## The defect formation energy and maximum gap near the Fermi level of oxygen interstitials

Here we collect calculated values of the defect formation energy and maximum gap near the Fermi level for 14 oxygen interstitials. Every value comes from PBEsol calculations run in VASP 6.6.1.

```
crystal	crystal structure	defect	defect formation energy (eV)	max. gap near the Fermi level (eV)
LaYO3	P3m1	O interstitial, cell of 31 atoms	0.32	3.74
Si2GeSnO8	Cmm2	O interstitial, cell of 25 atoms	2.64	2.67
La2SO2	P-3m1	O interstitial, cell of 31 atoms	-0.66	2.51
HfSi4GeN8	I-4	O interstitial, cell of 29 atoms	-0.20	2.48
TiO2	Imma	O interstitial, +3% biaxial strain in the (100) plane, cell of 31 atoms	5.68	2.40
Ga3AlN4	Pm	O interstitial, cell of 33 atoms	1.05	2.39
B6PN5	P31m	O interstitial, cell of 37 atoms	3.30	2.30
In2SiGeO7	Cm	O interstitial, cell of 34 atoms	1.58	2.04
SiGeSn2O8	Cmm2	O interstitial, cell of 25 atoms	2.42	1.69
BaTi2PbO6	Pmm2	O interstitial, cell of 31 atoms	1.45	1.55
GaP	zinc blende	O interstitial, cell of 33 atoms	-1.25	1.28
InGaZnO4	Imma	O interstitial, cell of 29 atoms	1.66	1.22
Sc3In2N5	C2/m	O interstitial, cell of 31 atoms	0.63	1.13
Rb4VGaF12	P-3m1	O interstitial, cell of 37 atoms	1.99	1.05
```

For the maximum gap near the Fermi level, the extremes are the O interstitial in LaYO3 (3.74 eV) and the O interstitial in Rb4VGaF12 (1.05 eV), the former being the largest and the latter the smallest. Across the table, the maximum gap near the Fermi level does not follow the defect formation energy in any clear way. If we separate out the 4 crystals that contain gallium, their mean maximum gap near the Fermi level comes to 1.49 eV, compared with 2.25 eV for the rest. Defect energies are for neutral defects, with atoms exchanged with the pure elements.